The table collects calculated work function, mean nearest-neighbour distance and surface energy for 8 films with (110) faces that contain strontium. The method was PBEsol, and the program VASP.

```
crystal         crystal structure    film  work function (eV)  mean nearest-neighbour distance (Å)  surface energy (J/m²)
SrB6(110)                   Pm-3m   8.9 Å               4.921                                 1.87                    3.0
SrLi4N2(110)             I4_1/amd   4.0 Å               2.922                                 1.99                    1.4
SrCaN(110)                   P2/m  12.6 Å               2.235                                 2.40                    0.6
SrPd2BiP(110)                I4mm   4.4 Å               3.677                                 2.52                    0.7
SrPdPtAs2(110)             P4/nmm   6.6 Å               4.020                                 2.60                    0.9
Sr2Si(110)                   Pnma   6.4 Å               2.534                                 3.00                    0.6
SrCd(110)               CsCl type  11.2 Å               2.848                                 3.32                    0.6
Sr(110)                       bcc  16.5 Å               2.550                                 3.98                    0.4
```

Crystals with a larger mean nearest-neighbour distance mostly have a lower surface energy. An exception is SrPdPtAs2(110): its mean nearest-neighbour distance is larger than that of SrCaN(110) (2.60 Å against 2.40 Å), yet its surface energy is higher (0.9 J/m² against 0.6 J/m²). Looking down the column for surface energy, we find the highest value for SrB6(110) (3.0 J/m²) and the lowest for Sr(110) (0.4 J/m²).